The table below lists the effective electron mass and effective hole mass of 17 crystals of space group P3m1, calculated with GLLB-SC in GPAW. With r2SCAN, the crystal structures had been relaxed prior to the calculations reported here. From the formula alone follows the mean atomic mass, so this column is not a calculated result.

```
crystal      electron mass (mₑ)  hole mass (mₑ)  mean atomic mass (u)
Pb2SbBr                   0.395           0.907                   154
BePb2SeS2                 0.663           0.678                    94
HgPbSe2                   0.167           0.630                   141
SiC                       0.483           0.605                    20
Mg5HgS6                   0.340           0.605                    43
Mg2Cd4Se3S3               0.193           0.502                    69
Zn8Se3S5                  0.170           0.459                    58
Zn2CdHgS4                 0.156           0.441                    72
ZnS                       0.203           0.428                    49
Cd5HgS6                   0.147           0.417                    80
Zn2SeS                    0.163           0.388                    60
MgCd3Te2Se2               0.129           0.335                    97
ZnCdSe2                   0.104           0.311                    84
ZnSe                      0.121           0.282                    72
MgGeSnS3                  0.336           0.264                    52
ZnTe                      0.101           0.220                    96
Ga2AsP                    0.106           0.192                    61
```

- Of all entries, BePb2SeS2 has the largest effective electron mass (0.663 mₑ) and ZnTe the smallest (0.101 mₑ).
- Crystals with a larger effective hole mass mostly have a larger effective electron mass as well.
- One case against the tendency: Zn2CdHgS4, with a larger effective hole mass than MgGeSnS3 (0.441 mₑ against 0.264 mₑ), has an effective electron mass of 0.156 mₑ, which is smaller than the 0.336 mₑ of MgGeSnS3.
- The 3 crystals that contain lead have a mean effective electron mass of 0.408 mₑ, while the others average 0.197 mₑ.